## Static permittivity, electronic permittivity, density and maximum zone-centre phonon frequency without LO shift for a set of crystals of three elements

Below are 6 crystals of three elements with their static permittivity, electronic permittivity, density and maximum zone-centre phonon frequency without LO shift. I computed every value in VASP at the PBE level.

| crystal | static relative permittivity | electronic relative permittivity | density (g/cm³) | max. phonon at Γ, no LO shift (cm⁻¹) |
|---|---|---|---|---|
| Rb2BrCl (P4/mmm) | 9 | 2.70 | 3.448 | 120.90 |
| Ga2CdSe4 (I-4) | 11 | 7.45 | 4.986 | 239.69 |
| MgZn3Se4 (Pmm2) | 10 | 6.57 | 4.555 | 291.97 |
| ZnAl2O4 (spinel) | 9 | 3.46 | 4.454 | 738.85 |
| SrMg2N2 (P-3m1) | 19 | 6.15 | 3.717 | 475.91 |
| Na4B2O5 (C2/c) | 7 | 2.44 | 2.474 | 1330.65 |

Crystals with a higher density mostly have a higher electronic permittivity as well. Compare ZnAl2O4 with SrMg2N2. With 4.454 g/cm³ against 3.717 g/cm³, ZnAl2O4 has a higher density, yet its electronic permittivity of 3.46 is lower than the 6.15 of SrMg2N2. The density is highest for Ga2CdSe4, at 4.986 g/cm³, and lowest for Na4B2O5, at 2.474 g/cm³.